Table of elastic constant C12 and Poisson's ratio for crystals with the cubic Laves structure

The table lists the elastic constant C12 and Poisson's ratio of 14 crystals with the cubic Laves structure, calculated with PET-OMat-S in UPET.

```
crystal	C12 (GPa)	Poisson's ratio
ThRu2	161.1	0.4800
ZrMo2	149.5	0.3623
HfNi2	136.3	0.3226
YPt2	121.0	0.3118
ScNi2	110.6	0.3030
ScCo2	94.4	0.3182
Cu2Ag	93.8	0.3449
NaPt2	90.6	0.2989
ThFe2	62.6	0.4109
SrCo2	58.3	0.3887
ScFe2	50.2	0.2033
CaAl2	26.8	0.1605
SrAl2	22.2	0.1404
BaAl2	18.7	0.1599
```

The elastic constant C12 ranges from 18.7 GPa for BaAl2 to 161.1 GPa for ThRu2. A higher Poisson's ratio mostly goes with a higher elastic constant C12 in this table. ThFe2 has a higher Poisson's ratio than YPt2, 0.4109 against 0.3118. Its elastic constant C12 is nevertheless lower, 62.6 GPa against 121.0 GPa. The mean elastic constant C12 is 22.6 GPa for the 3 crystals that contain aluminium and 102.6 GPa for the others. Replacing one element by the next in its group decreases the elastic constant C12 each time: CaAl2 26.8 GPa, SrAl2 22.2 GPa, BaAl2 18.7 GPa.